# Computed densities of states near the Fermi level of crystals of space group Pm-3n

We consider 9 crystals of space group Pm-3n. Their densities of states near the Fermi level were computed in VASP 6.6.1 at the TPSS level and are listed below. The structures used here come from an earlier relaxation with PBE. One column differs in kind. The mean atomic mass follows from the formula and is not a calculated result.

| crystal | DOS within 0.2 eV of the Fermi level (states/eV per atom) | mean atomic mass (u) |
|---|---|---|
| OsMo3 | 1.05 | 120 |
| Nb3Au | 1.46 | 119 |
| Nb3Ir | 0.65 | 118 |
| Nb3Os | 0.66 | 117 |
| Nb3Sn | 1.46 | 99 |
| Nb3Rh | 0.76 | 95 |
| Nb3Ga | 1.53 | 87 |
| Cr3Os | 1.34 | 87 |
| Cr3Si | 0.70 | 46 |

For these crystals, the density of states near the Fermi level and the mean atomic mass appear to be unrelated.